Each row of the table is one of 9 films with (100) faces that contain oxygen, and the columns give the electron affinity, surface energy and minimum direct gap. These values were obtained by calculation with LDA in CP2K 2026.2.

```
crystal,crystal structure,film,electron affinity (eV),surface energy (J/m²),minimum direct gap (eV)
SnSiO4(100),Pmn2_1,8.9 Å,6.2,1.725,0.514
HgSO4(100),Pmn2_1,16.4 Å,6.4,0.479,1.882
TiO2(100),Pbcn,6.8 Å,5.6,1.633,2.540
BSbO4(100),I-4,7.2 Å,4.0,1.200,2.721
SiGeO4(100),P-42_1m,6.5 Å,5.6,1.489,3.235
TiSiO4(100),Cmmm,6.3 Å,4.9,0.862,3.452
SiGeN2O(100),P2_1,19.1 Å,3.8,1.897,3.457
Al2O3(100),C2/m,5.8 Å,2.8,0.885,4.513
CaSO4(100),Cmcm,7.0 Å,2.0,0.412,5.795
```

Sort the rows by minimum direct gap and the electron affinity mostly drops as you go, so a larger minimum direct gap usually means a smaller electron affinity. The trend breaks for HgSO4(100) and SnSiO4(100): HgSO4(100) has a larger minimum direct gap (1.882 eV, against 0.514 eV for SnSiO4(100)), but the electron affinity of HgSO4(100) is larger, at 6.4 eV against 6.2 eV. Of all the crystals listed, CaSO4(100) has the largest minimum direct gap and SnSiO4(100) the smallest minimum direct gap, with 5.795 eV and 0.514 eV.